Table of mean nearest-neighbour distance, transverse speed of sound and bulk modulus for crystals of space group C2/m

This table covers 7 crystals of space group C2/m. For each crystal it gives mean nearest-neighbour distance, transverse speed of sound and bulk modulus, as calculated with SevenNet-l3i5 in SevenNet.

```
crystal,mean nearest-neighbour distance (Å),transverse speed of sound (km/s),bulk modulus (GPa)
Zn2Si2GeO8,1.730,3.115,76.6
Ba2SrCdFe2O6,2.224,2.777,77.7
Lu3In2P5,2.751,2.073,89.0
ScIn2Cu3O6,1.929,2.526,122.2
Lu2Si2O7,1.745,3.288,151.8
Co2Rh3Ru,2.589,2.428,207.6
Ni5Pt,2.490,2.456,209.7
```

At 3.288 km/s, Lu2Si2O7 has the highest transverse speed of sound in the table. At the other end stands Lu3In2P5, with 2.073 km/s. Where the transverse speed of sound is higher, the mean nearest-neighbour distance is usually smaller. Compare Ba2SrCdFe2O6 with ScIn2Cu3O6. The transverse speed of sound of Ba2SrCdFe2O6 is higher: 2.777 km/s against 2.526 km/s. The mean nearest-neighbour distance of Ba2SrCdFe2O6 is larger: 2.224 Å against 1.929 Å. The mean transverse speed of sound is 2.926 km/s for crystals that contain oxygen. There are 4 of them. The remaining crystals average 2.319 km/s.